For 7 crystals that contain titanium I computed Young's modulus, bulk modulus, maximum zone-centre phonon frequency without LO shift and volume per atom at the MACE-MPA-0 level in MACE 0.3.16. The table gives the values.

<table>
<tr><th>crystal</th><th>Young's modulus (GPa)</th><th>bulk modulus (GPa)</th><th>max. phonon at Γ, no LO shift (cm⁻¹)</th><th>volume per atom (Å³)</th></tr>
<tr><td>Ti3CN2 (P2_1/m)</td><td>476.45</td><td>276.1</td><td>646.17</td><td>9.7</td></tr>
<tr><td>TiZnCo6C2 (P4/mmm)</td><td>239.20</td><td>212.5</td><td>662.84</td><td>10.4</td></tr>
<tr><td>ZrTi3Si4 (Cmc2_1)</td><td>216.81</td><td>143.8</td><td>437.66</td><td>15.6</td></tr>
<tr><td>TiTaAl4 (Imma)</td><td>188.35</td><td>141.4</td><td>340.65</td><td>15.9</td></tr>
<tr><td>Ti3Al2Ga (P2/m)</td><td>178.59</td><td>124.4</td><td>309.12</td><td>16.0</td></tr>
<tr><td>LaTiSO6 (P312)</td><td>151.77</td><td>150.1</td><td>669.18</td><td>12.2</td></tr>
<tr><td>Ti4SiGe3 (Cm)</td><td>121.74</td><td>106.2</td><td>318.38</td><td>17.2</td></tr>
</table>

On the whole, a larger volume per atom goes with a lower maximum zone-centre phonon frequency without LO shift in this table. An exception is LaTiSO6: its volume per atom (12.2 Å³) is larger than that of Ti3CN2 (9.7 Å³), yet its maximum zone-centre phonon frequency without LO shift (669.18 cm⁻¹) is higher than that of Ti3CN2 (646.17 cm⁻¹). Of all the crystals, LaTiSO6 has the highest maximum zone-centre phonon frequency without LO shift, at 669.18 cm⁻¹, and Ti3Al2Ga has the lowest, at 309.12 cm⁻¹.